# Maximum zone-centre phonon frequency without LO shift, transverse speed of sound and elastic constant C44 for crystals that contain indium

The table below lists the maximum zone-centre phonon frequency without LO shift, transverse speed of sound and elastic constant C44 of 10 crystals that contain indium, all calculated with PBEsol in the unnamed plane-wave code.

```
crystal            max. phonon at Γ, no LO shift (cm⁻¹)  transverse speed of sound (km/s)  C44 (GPa)
InSn (NiAs type)                                 125.65                              1.13         15
InAuTe2 (I-42d)                                  164.57                              1.49         23
InCuAu2 (P-6m2)                                  206.15                              1.12         26
MnInAsSe (R3m)                                   224.55                              1.91         15
MgInAsSe (R3m)                                   279.65                              2.12         16
Al2InBiAs2 (P3m1)                                328.34                              1.86         14
In3AsPN (P3m1)                                   485.83                              2.16         25
In6AsPN4 (P3m1)                                  533.72                              2.42         29
MgIn2O4 (spinel)                                 578.29                              3.18         72
Ti4InSnC2 (P-6m2)                                639.27                              4.05        101
```

Crystals with a higher maximum zone-centre phonon frequency without LO shift mostly have a higher transverse speed of sound as well. Not every pair follows this. Although InCuAu2 has a higher maximum zone-centre phonon frequency without LO shift than InSn (206.15 cm⁻¹ against 125.65 cm⁻¹), its transverse speed of sound is lower (1.12 km/s against 1.13 km/s). The highest transverse speed of sound in the table is that of Ti4InSnC2, at 4.05 km/s. At the other end stands InCuAu2, with 1.12 km/s.